The following density, shear modulus and maximum zone-centre phonon frequency without LO shift of 8 crystals that contain titanium come from calculations I ran in UPET 0.3.1 with PET-OMAD-S.

```
crystal,density (g/cm³),shear modulus (GPa),"max. phonon at Γ, no LO shift (cm⁻¹)"
TiTaN2 (P-6m2),10.577,176.41,613.4
TiTa2VC4 (C2/m),10.406,165.99,709.6
Hf3Ti5N8 (Pmmm),9.031,154.84,664.3
Zr2HfTi3N6 (C2/m),7.697,149.73,638.0
Ti2Nb2CN3 (P4mm),6.891,160.13,630.8
Ti2MoCN2 (Imm2),6.643,153.65,708.5
TiAlCu (I4mm),5.438,58.76,301.3
Ti2VC3 (Immm),5.338,156.76,674.8
```

The maximum zone-centre phonon frequency without LO shift and the shear modulus do not follow each other in any clear way here.

The calculations do not establish that each of these crystals can be made, and some of them are purely hypothetical.